Collected here are the minimum direct gaps of 9 crystals that contain tin, as obtained from r2SCAN calculations in the unnamed code. Prior to the calculations reported here, each structure was relaxed with PBE. No calculation is needed for the mean atomic mass, which is given by the formula.

| crystal | mean atomic mass (u) | minimum direct gap (eV) |
|---|---|---|
| MoSn2 (P6_422) | 111 | 0.5 |
| HfTiNi2Sn2 (Pmn2_1) | 97 | 0.5 |
| SnO2 (P4_2/nmc) | 50 | 1.4 |
| Cs2SnI3Br3 (Fmm2) | 112 | 0.9 |
| Ti2Sn3O10 (Cmmm) | 41 | 2.1 |
| Li2SnO3 (C2/c) | 30 | 3.2 |
| ZrSnO4 (P2_1) | 46 | 3.5 |
| HfSnS4 (Imma) | 71 | 0.7 |
| HfSnO4 (R-3m) | 60 | 3.3 |

The 5 crystals that contain oxygen have a mean minimum direct gap of 2.7 eV, the others one of 0.7 eV. Where the mean atomic mass is higher, the minimum direct gap is mostly smaller. Compared with HfTiNi2Sn2, Cs2SnI3Br3 has the higher mean atomic mass (112 u against 97 u). Even so, its minimum direct gap is larger: 0.9 eV against 0.5 eV.